Crystals of space group P4/mbm, density and effective electron mass from calculation

Table contents: density and effective electron mass of 11 crystals of space group P4/mbm, from PBE calculations performed with GPAW. The mean atomic mass column is obtained from composition alone, not from the calculations.

| crystal | mean atomic mass (u) | density (g/cm³) | electron mass (mₑ) |
|---|---|---|---|
| Li2HCl | 12.6 | 1.5 | 0.47 |
| Na2HCl | 20.6 | 1.8 | 0.46 |
| NaSbO3 | 38.5 | 5.4 | 0.38 |
| Sr2ZrSnO6 | 48.1 | 5.8 | 0.37 |
| SrSnO3 | 50.9 | 6.2 | 0.27 |
| Rb2BrF | 67.5 | 3.5 | 0.41 |
| Ga2TeSe | 86.5 | 5.5 | 0.30 |
| Cs2HI | 98.4 | 3.7 | 0.64 |
| Cs2IF | 102.9 | 4.0 | 0.39 |
| GaTlTeSe | 120.2 | 6.7 | 0.40 |
| CsPbI3 | 144.2 | 4.7 | 0.20 |

Cs2HI has the largest effective electron mass in the table (0.64 mₑ), and CsPbI3 has the smallest effective electron mass (0.20 mₑ). In most cases the density is lower where the effective electron mass is larger. Compared with CsPbI3, GaTlTeSe has a larger effective electron mass (0.40 mₑ against 0.20 mₑ), while its density is higher (6.7 g/cm³ against 4.7 g/cm³). Averaged over the 3 crystals that contain hydrogen, the effective electron mass is 0.52 mₑ. The other crystals average 0.34 mₑ.